The table lists the distance to the site's neighbours and density of states near the Fermi level of 10 tungsten-doped crystals. All values were calculated with HSE06 in the unnamed code.

| crystal | crystal structure | defect | mean distance to neighbours (Å) | DOS within 0.4 eV of the Fermi level (states/eV per atom) |
|---|---|---|---|---|
| Ti4O5 | I4/m | W-doped, cell of 36 atoms | 2.12 | 0.2 |
| NbC | rock salt | W-doped, cell of 32 atoms | 2.20 | 0.3 |
| NbS | NiAs type | W-doped, cell of 48 atoms | 2.48 | 0.5 |
| TaAlCo2 | Heusler | W-doped, cell of 32 atoms | 2.54 | 0.2 |
| AlRu | CsCl type | W-doped, cell of 32 atoms | 2.58 | 0.5 |
| VIr | P4/mmm | W-doped, cell of 32 atoms | 2.68 | 0.7 |
| BaSi2 | CdI2 type | W-doped, cell of 27 atoms | 2.68 | 0.4 |
| Pd | fcc | W-doped, cell of 27 atoms | 2.70 | 1.0 |
| V3Ge | Pm-3n | W-doped, cell of 32 atoms | 2.76 | 0.8 |
| Ti | P6/mmm | W-doped, cell of 48 atoms | 2.86 | 0.7 |

Where the density of states near the Fermi level is higher, the distance to the site's neighbours is mostly larger too. An exception appears with W-doped Pd and W-doped Ti. With 1.0 states/eV per atom, W-doped Pd has the higher density of states near the Fermi level, while W-doped Ti has 0.7 states/eV per atom. The distance to the site's neighbours of W-doped Pd, 2.70 Å, is smaller than the 2.86 Å of W-doped Ti.